For 15 crystals of two elements, this entry gives minimum optical phonon frequency, Fermi velocity and density of states near the Fermi level as obtained from r2SCAN calculations in the unnamed code. Mean atomic masses in the table come directly from the formulas, not from the calculations.

| crystal | structure | min. optical phonon at Γ (cm⁻¹) | mean Fermi velocity (×10⁵ m/s) | mean atomic mass (u) | DOS within 0.2 eV of the Fermi level (states/eV per atom) |
|---|---|---|---|---|---|
| Ni3Sn | Fm-3m | 165.2 | 4.96 | 73.7 | 0.66 |
| CoMo | P4/mmm | 178.8 | 6.04 | 77.4 | 0.76 |
| ZnAl | P4/mmm | 170.2 | 14.30 | 46.2 | 0.37 |
| YC2 | I4/mmm | 328.1 | 9.64 | 37.6 | 0.24 |
| Al2Mo | I4/mmm | 251.0 | 3.23 | 50.0 | 0.86 |
| In2Co | P4/mmm | 80.7 | 5.09 | 96.2 | 0.63 |
| Zr3Sn | Fm-3m | 121.7 | 2.28 | 98.1 | 1.50 |
| Nb3Ag | Cu3Au type | 138.4 | 3.81 | 96.6 | 1.28 |
| Zn3Au | Cu3Au type | 79.4 | 13.03 | 98.3 | 0.24 |
| TiMo3 | Cmmm | 108.4 | 4.63 | 83.9 | 0.84 |
| Zn2Sn | antifluorite | 108.0 | 11.77 | 83.2 | 0.24 |
| AgSb | WC type | 43.6 | 11.60 | 114.8 | 0.40 |
| ReGe2 | I4/mmm | 152.3 | 6.01 | 110.5 | 0.50 |
| ZrSi2 | I4/mmm | 169.4 | 5.15 | 49.1 | 0.71 |
| Ta2B | CdI2 type | 122.9 | 4.12 | 124.2 | 0.69 |

Between AgSb, at 43.6 cm⁻¹, and YC2, at 328.1 cm⁻¹, lie all other minimum optical phonon frequencies of the table. Crystals with a higher mean atomic mass tend to have a lower minimum optical phonon frequency. Against the trend, ReGe2 combines a higher mean atomic mass than Zn2Sn (110.5 u versus 83.2 u) with a higher minimum optical phonon frequency (152.3 cm⁻¹ versus 108.0 cm⁻¹).